# Volume per atom and density across crystals that contain platinum

We calculated the volume per atom and density of 12 crystals that contain platinum. The method was SevenNet-0, and the runs were done in SevenNet 0.13.0.

```
crystal             volume per atom (Å³)  density (g/cm³)
CrFeNiPt (Pmm2)                   12.568            11.94
VNiPt (C2/c)                      13.021            12.95
Ni3PtSi3Ge (Pm)                   13.356             8.21
Ni2PtRu3 (Pmma)                   13.361            12.75
Fe2PtRu (P4/mmm)                  13.706            12.35
Pt3B (Pnma)                       13.726            18.03
PdPtRu2Si2 (P-6m2)                13.890            11.15
Pt2Si (P-62m)                     14.898            15.54
CrPt2W5 (P-4m2)                   15.610            18.10
YPt5 (P6/mmm)                     18.545            15.88
EuPdPtAs2 (P4/nmm)                20.038            10.00
HoPtBi (P4_2/mmc)                 25.900            12.16
```

The volume per atom and the density do not track each other here. Knowing one tells you little about the other. We can write density as mass per atom over volume per atom. In u and Å³, that ratio needs a factor of 1.6605. Then it comes out in g/cm³. Take the 4 crystals that contain nickel as one group. Their volume per atom averages 13.076 Å³. Everything else averages 17.039 Å³.